## Table of minimum direct gaps: crystals of space group Cmmm that contain oxygen

Calculated with PBE in FLEUR MaX-R8.1: minimum direct gaps of 11 crystals of space group Cmmm that contain oxygen. All crystals were relaxed with LDA first. The formula alone gives the mean atomic mass. It is not an output of the calculations.

| crystal | minimum direct gap (eV) | mean atomic mass (u) |
|---|---|---|
| HfSnO4 | 2.596 | 60.2 |
| HfGeO4 | 1.828 | 52.5 |
| HfSiO4 | 1.972 | 45.1 |
| ZrGeO4 | 1.533 | 38.0 |
| SnSiO4 | 2.413 | 35.1 |
| TiGeO4 | 1.349 | 30.7 |
| ZrSiO4 | 1.487 | 30.6 |
| MgZnO2 | 2.173 | 30.4 |
| ZrTi3O8 | 2.180 | 30.2 |
| SiGeO4 | 3.400 | 27.5 |
| TiSiO4 | 1.145 | 23.3 |

The minimum direct gap ranges from 1.145 eV for TiSiO4 to 3.400 eV for SiGeO4. Across these crystals, mean atomic mass does not follow minimum direct gap in any clear way. Split the table into the 3 crystals that contain titanium and the rest. The mean minimum direct gap is 1.558 eV in the first group and 2.175 eV in the second. No steady trend in minimum direct gap appears down the group: HfSiO4 1.972 eV, HfGeO4 1.828 eV, HfSnO4 2.596 eV.